I've put the effective hole mass, density and minimum direct gap of 9 crystals that contain selenium into the table below. The figures come from r2SCAN+D3(BJ) calculations run in VASP 6.6.1.

| crystal | hole mass (mₑ) | density (g/cm³) | minimum direct gap (eV) |
|---|---|---|---|
| In2SeS (P-3m1) | 0.29 | 5.05 | 1.060 |
| Ga2In2Se3S (P3m1) | 0.37 | 5.06 | 1.076 |
| Ga3InSe4 (P3m1) | 0.29 | 5.18 | 1.123 |
| P2Te2Se (R-3m) | 0.22 | 5.45 | 0.541 |
| Bi2Se2ICl (Pmn2_1) | 0.82 | 6.64 | 1.978 |
| AlAuSe2 (I-42d) | 0.29 | 6.66 | 0.672 |
| Hf2Se3S (Pm) | 0.29 | 7.09 | 1.075 |
| W2MoSe3S3 (Cm) | 0.77 | 7.61 | 1.661 |
| WSeS (P-6m2) | 0.71 | 8.50 | 0.996 |

Bi2Se2ICl has the largest effective hole mass in the table, at 0.82 mₑ, and P2Te2Se the smallest, at 0.22 mₑ. In most cases a larger minimum direct gap goes with a larger effective hole mass, although there are exceptions. There are exceptions, such as Ga3InSe4 compared with WSeS. The minimum direct gap is larger for Ga3InSe4, at 1.123 eV rather than 0.996 eV, and yet the effective hole mass is smaller, at 0.29 mₑ rather than 0.71 mₑ. The calculations don't establish that all of these crystals can be made. Some are purely hypothetical.